This entry records the volume per atom and density of 10 crystals that contain silver. The values came from r2SCAN calculations run in GPAW 26.7.0.

```json
[
  {"crystal": "AlNiAgPt (Pmmm)", "volume per atom (Å³)": 14.0, "density (g/cm³)": 11.50},
  {"crystal": "NiAg2 (Immm)", "volume per atom (Å³)": 14.9, "density (g/cm³)": 10.17},
  {"crystal": "InCu3Ag2Sn2 (Pm)", "volume per atom (Å³)": 18.0, "density (g/cm³)": 8.75},
  {"crystal": "SrAg2Ge2 (I4/mmm)", "volume per atom (Å³)": 21.5, "density (g/cm³)": 6.93},
  {"crystal": "ZnAgH2 (P4/mmm)", "volume per atom (Å³)": 11.5, "density (g/cm³)": 6.32},
  {"crystal": "AlAgGe (half-Heusler)", "volume per atom (Å³)": 19.4, "density (g/cm³)": 5.91},
  {"crystal": "CdAg2GeTe4 (Fmm2)", "volume per atom (Å³)": 32.1, "density (g/cm³)": 5.90},
  {"crystal": "Cs2RbAgF6 (Fm-3m)", "volume per atom (Å³)": 20.8, "density (g/cm³)": 4.59},
  {"crystal": "Na5Ag3Se4 (P-43m)", "volume per atom (Å³)": 23.7, "density (g/cm³)": 4.41},
  {"crystal": "Cs2AgBiCl6 (Fm-3m)", "volume per atom (Å³)": 31.5, "density (g/cm³)": 4.19}
]
```

Crystals with a higher density mostly had a smaller volume per atom. NiAg2 and ZnAgH2 were one exception. Although NiAg2 had the higher density (10.17 g/cm³, against 6.32 g/cm³ for ZnAgH2), its volume per atom of 14.9 Å³ was larger than the 11.5 Å³ of ZnAgH2. NiAg2 took up more volume per atom than ZnAgH2 and was still denser. This followed entirely from its heavier atoms, with a mean atomic mass of 91.48 u compared with 43.82 u, since density is mean atomic mass over volume per atom. Of the crystals in the table, CdAg2GeTe4 had the largest volume per atom (32.1 Å³) and ZnAgH2 the smallest volume per atom (11.5 Å³). AlAgGe and CdAg2GeTe4 had nearly the same density (5.91 g/cm³ and 5.90 g/cm³) but clearly different values of volume per atom (19.4 Å³ and 32.1 Å³).

These calculations did not show whether all of these crystals can be made. Some of them exist only on paper.